### Calculated outward shift of the neighbours and defect formation energy for carbon vacancies

Calculations with MACE-MPA-0 in MACE 0.3.16 gave outward shift of the neighbours and defect formation energy for 7 carbon vacancies, as tabulated below.

| crystal | crystal structure | defect | mean outward shift of neighbours (Å) | defect formation energy (eV) |
|---|---|---|---|---|
| ZrTiC2 | P4/mmm | C vacancy (next to 2 Ti and 4 Zr), cell of 31 atoms | 0.1 | 0.63 |
| Al3InC3 | P-6m2 | C vacancy (4-fold site), cell of 27 atoms | 0.2 | −1.56 |
| HfTiC2 | R-3m | C vacancy, cell of 27 atoms | 0.1 | 0.87 |
| Ti2CN | Amm2 | C vacancy (site 2 of 3), cell of 23 atoms | 0.1 | 1.14 |
| Si5SnC6 | P31m | C vacancy (site 2 of 3), cell of 35 atoms | −0.1 | 2.25 |
| SiC | R3m | C vacancy (site 1 of 5), cell of 39 atoms | −0.1 | 2.64 |
| Si3GeC4 | P3m1 | C vacancy (site 4 of 4), cell of 31 atoms | −0.1 | 3.15 |

At the top of the defect formation energy range is the C vacancy in Si3GeC4 with 3.15 eV. At the bottom is the C vacancy in Al3InC3 with −1.56 eV. Crystals with a larger outward shift of the neighbours mostly have a lower defect formation energy. Of the crystals, 3 contain silicon. Their defect formation energy averages 2.68 eV, against 0.27 eV for the remainder.